Volume per atom and density were calculated for 10 crystals that contain hafnium with PBEsol in VASP and are collected below. Mean atomic mass is not a calculated result. It follows from the formula. Calculations like these say nothing about whether each crystal can actually be made. Some of them exist only on paper.

```
crystal      structure  volume per atom (Å³)  density (g/cm³)  mean atomic mass (u)
Hf4Ti3N7          C2/m                 10.58            10.72                    68
ZrHfTiN3         P-3m1                 10.84             9.18                    60
ZrHfAl4C5          R3m                 11.79             5.60                    40
HfSi3Pb2N8          C2                 12.54             7.47                    56
Sr4Zr3HfO12       P4/m                 13.67             6.04                    50
Hf3Ni4Si            Pm                 14.53            11.40                   100
Zr3Hf3C4          P3m1                 15.14             9.40                    86
Hf3VSi4Ge4        C222                 15.70             8.72                    82
Hf4ZnAl6Ag        C2/m                 16.85             8.62                    87
Hf2Ni2SiPb       P-4m2                 17.33            11.34                   118
```

In most rows a larger volume per atom goes with a higher mean atomic mass. Counterexample: volume per atom of Sr4Zr3HfO12 is larger than that of Hf4Ti3N7 (13.67 Å³, 10.58 Å³), yet the mean atomic mass of Sr4Zr3HfO12 is lower (50 u, 68 u). Range of volume per atom: from 10.58 Å³ for Hf4Ti3N7 to 17.33 Å³ for Hf2Ni2SiPb. Averaged over the 3 crystals that contain nitrogen, the volume per atom is 11.32 Å³. Over the rest it is 15.00 Å³.